The calculations used PET-OMAD-S as implemented in UPET. They were carried out for 10 crystals of space group P4/mmm that contain chlorine. The table gives the resulting density and mean nearest-neighbour distance. The mean atomic mass was taken from the formula. The calculations do not affect it.

| crystal | density (g/cm³) | mean atomic mass (u) | mean nearest-neighbour distance (Å) |
|---|---|---|---|
| Cs2BrCl | 4.4 | 95 | 3.57 |
| CsKICl | 3.1 | 84 | 3.41 |
| CsPbBrCl2 | 4.4 | 98 | 3.07 |
| K2HCl | 1.7 | 29 | 3.03 |
| K2ClF | 2.1 | 33 | 2.95 |
| KAgCl2 | 3.7 | 54 | 2.89 |
| Li2ICl | 3.4 | 44 | 2.75 |
| Na2HCl | 1.8 | 21 | 2.69 |
| Li2HCl | 1.6 | 13 | 2.35 |
| Li2ClF | 2.2 | 17 | 2.29 |

In the series Li2HCl 1.6 g/cm³, Na2HCl 1.8 g/cm³, K2HCl 1.7 g/cm³, one element moves down its group. The density does not change in one direction throughout. Crystals with a higher mean atomic mass mostly have a higher density as well. Compare K2HCl with Li2ClF. K2HCl has the higher mean atomic mass of the two, 29 u against 17 u. Its density is still lower, 1.7 g/cm³ against 2.2 g/cm³. This pair is an exception. The heavier atoms of K2HCl would raise its density. Their larger volume lowers it more. The volumes per atom are 27.9 Å³ for K2HCl and 12.7 Å³ for Li2ClF. This accounts for K2HCl being the less dense crystal. The 3 crystals that contain hydrogen have a mean density of 1.7 g/cm³. The others have a mean of 3.3 g/cm³.